### Crystals of space group Cmmm: computed formation energy, minimum optical phonon frequency, Young's modulus and volume per atom

Listed below are the formation energy, minimum optical phonon frequency, Young's modulus and volume per atom of 9 crystals of space group Cmmm. The values were calculated with UPET 0.3.1 at the PET-OMAD-S level.

\begin{tabular}{lrrrr}
\hline
crystal & formation energy (eV/atom) & min. optical phonon at Γ (cm⁻¹) & Young's modulus (GPa) & volume per atom (Å³) \\
\hline
Cd2SnPbS4 & -0.487 & 29.5 & 67.8 & 22.1 \\
Mg4TeSeS2 & -1.189 & 45.3 & 100.8 & 20.3 \\
NbW5 & -0.026 & 118.5 & 281.3 & 16.0 \\
ScAlIn2N4 & -0.650 & 90.2 & 274.7 & 11.2 \\
Rb6BrCl5 & -1.916 & 37.2 & 27.4 & 30.1 \\
Ti2TaRu3 & -0.615 & 91.2 & 241.2 & 14.6 \\
AuRh3 & 0.158 & 89.3 & 295.3 & 14.3 \\
YGa2Pd & -0.771 & 54.8 & 85.7 & 19.0 \\
Li4BrCl3 & -1.812 & 89.0 & 53.1 & 17.2 \\
\hline
\end{tabular}

The upper end of the minimum optical phonon frequency range is occupied by NbW5 (118.5 cm⁻¹) and the lower end by Cd2SnPbS4 (29.5 cm⁻¹). A broad inverse correlation between minimum optical phonon frequency and volume per atom is observed, with a higher minimum optical phonon frequency mostly going together with a smaller volume per atom. An exception is provided by NbW5 and ScAlIn2N4: NbW5 has the higher minimum optical phonon frequency (118.5 cm⁻¹ against 90.2 cm⁻¹), yet its volume per atom is larger (16.0 Å³ against 11.2 Å³).